What follows is a set of 6 point defects in crystals that contain barium, with the defect formation energy, maximum shift of a host atom, maximum atomic spin moment and maximum gap near the Fermi level of each worked out by calculation with PBEsol in Quantum ESPRESSO.

| crystal | crystal structure | defect | defect formation energy (eV) | max. shift of a host atom (Å) | max. spin moment of an atom (μB) | max. gap near the Fermi level (eV) |
|---|---|---|---|---|---|---|
| BaSrMn2O6 | P6_3/mmc | Mn vacancy, cell of 39 atoms | 5.793 | 0.338 | 2.117 | 0.39 |
| BaTiO3 | Amm2 | Ti vacancy, cell of 29 atoms | 14.660 | 0.299 | 0.372 | 2.46 |
| BaSr2O3 | P-3m1 | Sr vacancy, cell of 23 atoms | 7.565 | 0.264 | 0.235 | 2.73 |
| BaSnO3 | cubic perovskite | Ba vacancy, cell of 34 atoms | 9.072 | 0.141 | 0.100 | 0.76 |
| BaLiF3 | cubic perovskite | F vacancy, cell of 39 atoms | 6.540 | 0.060 | 0.031 | 5.32 |
| BaSe | rock salt | H interstitial, cell of 33 atoms | 1.546 | 0.059 | 0.371 | 1.00 |

As a loose trend, the maximum atomic spin moment is larger in those crystals whose maximum shift of a host atom is larger. The trend is not without exceptions. The maximum shift of a host atom of the Ba vacancy in BaSnO3 is larger than that of the H interstitial in BaSe, 0.141 Å compared with 0.059 Å, but the maximum atomic spin moment of the Ba vacancy in BaSnO3 is smaller: 0.100 μB against 0.371 μB. No crystal in the table has a maximum shift of a host atom above that of the Mn vacancy in BaSrMn2O6, which comes to 0.338 Å, and none falls below that of the H interstitial in BaSe, at 0.059 Å.

Energies are quoted for neutral defects, with the pure elements serving as the source and sink of atoms.